Distance to the site's neighbours and substitution energy across oxygen-doped crystals

The table lists the distance to the site's neighbours and substitution energy of 9 oxygen-doped crystals, calculated with PBEsol in VASP 6.6.1.

| crystal | crystal structure | defect | mean distance to neighbours (Å) | substitution energy (eV) |
|---|---|---|---|---|
| Ge3Sn3N8 | R3 | O-doped, cell of 28 atoms | 2.0403 | −1.821 |
| ZnSnN2 | R3m | O-doped, cell of 28 atoms | 2.1837 | −1.747 |
| WN | wurtzite | O-doped, cell of 36 atoms | 2.1066 | −1.729 |
| ZrHfTiN3 | P3m1 | O-doped, cell of 24 atoms | 2.2716 | −1.351 |
| GaAlN2 | Pm | O-doped, cell of 24 atoms | 2.1512 | −1.111 |
| AlGa5N6 | Cm | O-doped, cell of 36 atoms | 2.0070 | −0.587 |
| SrHfB2C2 | P-3m1 | O-doped, cell of 24 atoms | 1.9903 | −0.359 |
| MgSiN2 | Pna2_1 | O-doped, cell of 32 atoms | 1.8093 | 0.371 |
| AlF3 | R-3c | O-doped, cell of 32 atoms | 1.8467 | 3.855 |

- As the distance to the site's neighbours rises, the substitution energy mostly drops, though not in every case.
- Compare O-doped ZrHfTiN3 and O-doped Ge3Sn3N8: O-doped ZrHfTiN3 has the larger distance to the site's neighbours, 2.2716 Å against 2.0403 Å, yet its substitution energy of −1.351 eV is higher than the −1.821 eV found for O-doped Ge3Sn3N8.
- In this set, the distance to the site's neighbours is largest for O-doped ZrHfTiN3 (2.2716 Å) and smallest for O-doped MgSiN2 (1.8093 Å).

The defects are neutral, and their energies are for atoms exchanged with the pure elements.